**Young's modulus, elastic constant C13 and Poisson's ratio of crystals that contain selenium**

For 9 crystals that contain selenium, we calculated the Young's modulus, elastic constant C13 and Poisson's ratio with rev-vdW-DF2, using VASP. The results are collected in the table below.

| crystal | Young's modulus (GPa) | C13 (GPa) | Poisson's ratio |
|---|---|---|---|
| In2TeSe (R3m) | 32.30 | 12.7 | 0.274 |
| NbPtSe2S2 (P3m1) | 70.86 | 20.8 | 0.234 |
| SiSe2 (I-42d) | 40.68 | 26.4 | 0.235 |
| ZrSeS (P-3m1) | 59.46 | 9.4 | 0.217 |
| SnSe (P6_3mc) | 39.03 | 14.4 | 0.264 |
| Al2TeSe (R3m) | 40.12 | 10.1 | 0.250 |
| Ga2TeSe (R3m) | 39.90 | 11.7 | 0.252 |
| Zr2SeS3 (P-3m1) | 61.04 | 8.3 | 0.216 |
| GeSe (P6_3mc) | 50.16 | 10.9 | 0.229 |

- As a rule, though not without exceptions, the crystals with the higher Young's moduli show the lower Poisson's ratios.
- Compared with ZrSeS, NbPtSe2S2 has a higher Young's modulus (70.86 GPa versus 59.46 GPa) but a Poisson's ratio that is higher (0.234 versus 0.217), contrary to the general tendency.
- The values of the Poisson's ratio span a range between Zr2SeS3, at 0.216, and In2TeSe, at 0.274.